Fermi velocity, density of states near the Fermi level and bulk modulus of crystals of space group Fm-3m

We calculated Fermi velocity, density of states near the Fermi level and bulk modulus for 7 crystals of space group Fm-3m with PBEsol. GPAW was used for all runs. The results are listed below.

| crystal | mean Fermi velocity (×10⁵ m/s) | DOS within 0.2 eV of the Fermi level (states/eV per atom) | bulk modulus (GPa) |
|---|---|---|---|
| In3Sb | 10.617 | 0.490 | 47 |
| Li3In | 8.527 | 0.394 | 27 |
| Li3Ga | 8.207 | 0.393 | 28 |
| Li3Ge | 7.614 | 0.328 | 34 |
| Nb3Mo | 5.910 | 1.035 | 205 |
| Ta3Nb | 5.688 | 1.357 | 202 |
| Fe3Sn | 3.351 | 0.843 | 172 |

- Ta3Nb has the highest density of states near the Fermi level in the table, at 1.357 states/eV per atom. Li3Ge has the lowest, at 0.328 states/eV per atom.
- Where the density of states near the Fermi level is higher, the bulk modulus is mostly higher too.
- Compare Li3In with Li3Ge. The density of states near the Fermi level is 0.394 states/eV per atom for Li3In and 0.328 states/eV per atom for Li3Ge. The bulk modulus is 27 GPa for Li3In and 34 GPa for Li3Ge, so Li3In has the lower bulk modulus despite its higher density of states near the Fermi level.
- Mean density of states near the Fermi level: 0.372 states/eV per atom for the 3 crystals that contain lithium, 0.931 states/eV per atom for the rest.